### Calculated band gaps of crystals that contain gallium

The band gaps given here for 16 crystals that contain gallium come from DD-r2SCANH calculations in VASP. All calculations use structures relaxed earlier with r2SCAN. The mean atomic mass is taken from the formula, not from any calculation.

\begin{tabular}{lrrr}
\hline
crystal & structure & band gap (eV) & mean atomic mass (u) \\
\hline
AlGaInAs3 & Imm2 & 1.4 & 73 \\
TaGaPt & half-Heusler & 1.5 & 149 \\
AlGa2Ag3O6 & C2/m & 2.8 & 49 \\
Ga2S3 & I4\_1md & 4.5 & 47 \\
Sc2GaInN4 & Cmmm & 1.4 & 41 \\
Ga2Se3 & I4\_1md & 3.3 & 75 \\
Sc2GaIn2N5 & R3m & 2.1 & 46 \\
Ga2O3 & C2/m & 5.5 & 37 \\
AlGa4As2P3 & R3m & 2.1 & 55 \\
GaN & wurtzite & 3.5 & 42 \\
AlGaO3 & R3c & 7.2 & 29 \\
Al2GaN3 & P4/nmm & 4.3 & 28 \\
Al3GaO6 & R3 & 8.4 & 25 \\
Ga2O3 & R-3c & 5.6 & 37 \\
GaP & zinc blende & 2.3 & 50 \\
ScAl2GaN4 & P2/m & 3.2 & 28 \\
\hline
\end{tabular}

As a rule, the mean atomic mass is lower where the band gap is larger. Ga2Se3 is an exception: its band gap is larger than that of Sc2GaInN4 (3.3 eV against 1.4 eV), yet its mean atomic mass is higher (75 u against 41 u). Another exception concerns Ga2S3, whose band gap of 4.5 eV is larger than the 3.2 eV of ScAl2GaN4, but whose mean atomic mass of 47 u is higher than the 28 u of ScAl2GaN4.